## Computed distance to the site's neighbours, change in volume per atom and substitution energy for cobalt-doped crystals that contain iron

You'll find 10 cobalt-doped crystals that contain iron listed below together with their distance to the site's neighbours, change in volume per atom and substitution energy, each calculated with MACE-MPA-0 using MACE.

```
crystal    crystal structure                                                             defect  mean distance to neighbours (Å)  change in volume (%)  substitution energy (eV)
GaFe3               P6_3/mmc                                         Co-doped, cell of 24 atoms                           2.5773                  −0.1                      −0.1
FeNi6Pt                Fm-3m                                         Co-doped, cell of 32 atoms                           2.4925                  −1.5                       0.2
FeNiB2                  Amm2                                         Co-doped, cell of 24 atoms                           2.1157                   0.0                      −0.4
FeS2                    Pa-3                                         Co-doped, cell of 24 atoms                           2.2885                   0.2                       0.3
MnFeNi5Pt               Immm                                         Co-doped, cell of 32 atoms                           2.5091                  −1.6                       0.5
MnFe2Si              Heusler                                         Co-doped, cell of 32 atoms                           2.4230                   0.1                      −0.3
KFeTe2                  C2/c  Co-doped, +3% biaxial strain in the (010) plane, cell of 32 atoms                           2.4957                  −0.3                       0.1
Fe11Si5                Pm-3m                                         Co-doped, cell of 32 atoms                           2.4227                   0.0                      −0.2
Fe                       bcc                                         Co-doped, cell of 32 atoms                           2.4893                  −0.1                      −0.1
HfFe2            cubic Laves                                         Co-doped, cell of 24 atoms                           2.4861                  −0.3                       0.0
```

If you compare two crystals, the one with the larger change in volume per atom usually has the smaller distance to the site's neighbours. There are exceptions, such as Co-doped GaFe3 compared with Co-doped FeNi6Pt. The change in volume per atom is larger for Co-doped GaFe3, at −0.1 % rather than −1.5 %, and yet the distance to the site's neighbours is larger, at 2.5773 Å rather than 2.4925 Å. The change in volume per atom is largest for Co-doped FeS2, at 0.2 %, and smallest for Co-doped MnFeNi5Pt, at −1.6 %.